## Crystals of two elements compared by refractive indices at 589 nm with excitons

These 8 crystals of two elements are listed with their refractive indices at 589 nm with excitons, which we calculated with HSE06+BSE in VASP 6.6.1. We used structures already relaxed with HSE06+D3 and did not relax them again. No calculation is needed for the mean atomic mass, since the formula fixes it.

```
crystal         mean atomic mass (u)  refractive index at 589 nm, with excitons
HgS (Pnma)                     116.3                                       2.83
GeS2 (P2_1/c)                   45.6                                       2.40
SnF4 (C2/c)                     38.9                                       1.68
GeF4 (C2/c)                     29.7                                       1.43
AlS (P6_3/mmc)                  29.5                                       2.74
SiF4 (C2/c)                     20.8                                       1.34
CF4 (C2/c)                      17.6                                       1.34
CO2 (Pbcn)                      14.7                                       1.49
```

As the refractive index at 589 nm with excitons goes up, the mean atomic mass mostly goes up with it. Take AlS and SnF4: the refractive index at 589 nm with excitons is higher for AlS (2.74 against 1.68), but the mean atomic mass is lower (29.5 u against 38.9 u). Averaged over the 3 crystals that contain sulfur, the refractive index at 589 nm with excitons is 2.66, against 1.46 for the rest.